### Volume per atom and formation energy of crystals that contain zirconium

Below are 8 crystals that contain zirconium. Their volume per atom and formation energy come from calculations with SevenNet-l3i5 in SevenNet.

| crystal | structure | volume per atom (Å³) | formation energy (eV/atom) |
|---|---|---|---|
| ZrHfTa2O8 | P-4m2 | 11.2 | -2.88 |
| BaZr2PbO6 | Amm2 | 15.3 | -2.82 |
| Zr7N4O8 | P-1 | 12.7 | -2.67 |
| PbZrO3 | P4mm | 15.2 | -2.42 |
| Zr7P4O8 | P-1 | 16.3 | -2.30 |
| Zr2MoN3 | P-3m1 | 11.6 | -1.14 |
| Zr3C | P6_322 | 19.3 | -0.50 |
| Zr4Ti4CdAg3 | I4mm | 19.7 | -0.10 |

There is a trend in the table. Crystals with a larger volume per atom tend to have a higher formation energy. The trend does not hold for BaZr2PbO6 and Zr2MoN3. BaZr2PbO6 has a volume per atom of 15.3 Å³ and Zr2MoN3 one of 11.6 Å³. Still, the formation energy of BaZr2PbO6 is lower: -2.82 eV/atom against -1.14 eV/atom.

Zr4Ti4CdAg3 has the highest formation energy in the table, at -0.10 eV/atom. ZrHfTa2O8 has the lowest formation energy, at -2.88 eV/atom. The 5 crystals that contain oxygen have a mean formation energy of -2.62 eV/atom. For the rest, the mean is -0.58 eV/atom.